## Crystals of space group P-31m that contain tellurium and their band gap and lattice parameter a

For 8 crystals of space group P-31m that contain tellurium, the band gap and lattice parameter a were obtained from rVV10 calculations carried out with the unnamed code, and the results are collected in the following table.

| crystal | band gap (eV) | a (Å) |
|---|---|---|
| AlSiTe3 | 0.9 | 6.97 |
| AlGeTe3 | 0.7 | 7.06 |
| ScSiTe3 | 0.5 | 7.10 |
| AlSnTe3 | 0.2 | 7.26 |
| AlPbTe3 | 0.0 | 7.55 |
| GaGeTe3 | 0.0 | 7.11 |
| GeBiTe3 | 0.0 | 7.51 |
| Ge2Te3 | 0.0 | 7.12 |

Replacing one element by its heavier congeners gives AlSiTe3 0.9 eV, AlGeTe3 0.7 eV, AlSnTe3 0.2 eV, AlPbTe3 0.0 eV, and the band gap decreases each time. A larger lattice parameter a is usually accompanied by a smaller band gap in this table.

An exception is AlSnTe3 compared with GaGeTe3. Its lattice parameter a is larger: 7.26 Å versus 7.11 Å. Its band gap is larger: 0.2 eV versus 0.0 eV. For the 4 crystals that contain aluminium, the band gap averages 0.5 eV. The other crystals have a mean value of 0.1 eV.